Crystals of space group P4/mmm: mean nearest-neighbour distance and basal-plane product of resistivity and mean free path

The numbers below are calculated, not measured. They give mean nearest-neighbour distance and basal-plane product of resistivity and mean free path for 12 crystals of space group P4/mmm, from PBE runs in VASP.

```
crystal	mean nearest-neighbour distance (Å)	basal-plane product of resistivity and mean free path (×10⁻¹⁶ Ω m²)
KAg	3.58	57.1
LiMg	2.97	9.7
NbIr	2.81	5.7
PdRh	2.74	4.4
TiCu	2.72	4.8
VW	2.67	6.3
Co2PdPt	2.66	6.3
TaAl2Ru3	2.64	14.5
Hf2CN	2.29	11.6
TiNbC2	2.20	9.8
TiTaC2	2.20	9.4
TiVC2	2.11	10.4
```

Sorting by basal-plane product of resistivity and mean free path doesn't put the mean nearest-neighbour distances in any clear order. The largest basal-plane product of resistivity and mean free path in the table belongs to KAg (57.1 ×10⁻¹⁶ Ω m²). The smallest belongs to PdRh (4.4 ×10⁻¹⁶ Ω m²). A similar basal-plane product of resistivity and mean free path doesn't mean a similar mean nearest-neighbour distance. LiMg has 9.7 ×10⁻¹⁶ Ω m² and TiNbC2 has 9.8 ×10⁻¹⁶ Ω m², yet their mean nearest-neighbour distances are 2.97 Å and 2.20 Å. In TiVC2 10.4 ×10⁻¹⁶ Ω m², TiNbC2 9.8 ×10⁻¹⁶ Ω m², TiTaC2 9.4 ×10⁻¹⁶ Ω m², one element is replaced by the next one down its group. Each step lowers the basal-plane product of resistivity and mean free path.